## Point defects in crystals that contain chromium: maximum shift of a host atom and defect formation energy

For 18 point defects in crystals that contain chromium, we calculated the maximum shift of a host atom and defect formation energy. The calculations used PET-OMat-S and were carried out in UPET 0.3.1.

```
crystal	crystal structure	defect	max. shift of a host atom (Å)	defect formation energy (eV)
TaV4Cr	F-43m	Cr-on-V antisite, cell of 24 atoms	0.034	-0.11
Cr2GaC	P6_3/mmc	Cr vacancy, cell of 31 atoms	0.065	1.78
CrMoN2	Pmm2	Cr vacancy, cell of 31 atoms	0.079	0.68
CrMo3C2N2	P-6m2	N-on-C antisite, cell of 32 atoms	0.045	-0.96
TiCrN2	P4/mmm	N interstitial, cell of 33 atoms	0.632	2.27
CrCuS2	R3m	Cr interstitial, cell of 29 atoms	0.595	1.51
Cr2CoNiSb2	R3m	Co-on-Cr antisite (next to 1 Co and 3 Ni), cell of 24 atoms	0.017	0.32
ZrCr2N3	I4/mmm	C interstitial, cell of 25 atoms	0.765	2.36
ZnCr2Se4	spinel	Se vacancy, cell of 27 atoms	0.660	2.75
CrB2	P6/mmm	Cr vacancy, cell of 23 atoms	0.049	-0.13
Cr4AlCuSe8	F-43m	Cr vacancy, cell of 27 atoms	0.183	2.23
Cr2HgS4	spinel	Cr vacancy, cell of 27 atoms	0.196	3.83
CrAuS2	R-3m	H interstitial, cell of 33 atoms	0.091	0.61
Cr4InAgSe8	F-43m	Ag-on-Se antisite (next to 3 Cr and 1 In), cell of 28 atoms	0.169	2.46
Cr2WP3	P-6m2	P-on-Cr antisite, cell of 24 atoms	0.115	3.37
CrAlMo	I4mm	Mo vacancy, cell of 26 atoms	0.096	2.43
CrW2MoN4	P3m1	Mo vacancy, cell of 31 atoms	0.183	0.50
TaCr2	P6_3/mmc	H interstitial, cell of 37 atoms	0.069	0.09
```

Crystals with a larger maximum shift of a host atom tend to have a higher defect formation energy as well. Compare the N interstitial in TiCrN2 with the P-on-Cr antisite in Cr2WP3. The maximum shift of a host atom is 0.632 Å for the N interstitial in TiCrN2 and 0.115 Å for the P-on-Cr antisite in Cr2WP3. The defect formation energy is 2.27 eV for the N interstitial in TiCrN2 and 3.37 eV for the P-on-Cr antisite in Cr2WP3. So the N interstitial in TiCrN2 has the larger maximum shift of a host atom but the lower defect formation energy. One more pair runs against the pattern, the Cr interstitial in CrCuS2 and the Mo vacancy in CrAlMo. Of the two, the Cr interstitial in CrCuS2 has the larger maximum shift of a host atom, 0.595 Å against 0.096 Å. Its defect formation energy is still lower, at 1.51 eV compared with 2.43 eV for the Mo vacancy in CrAlMo.

The defects carry no charge. Their energies refer to atoms exchanged with the pure elements.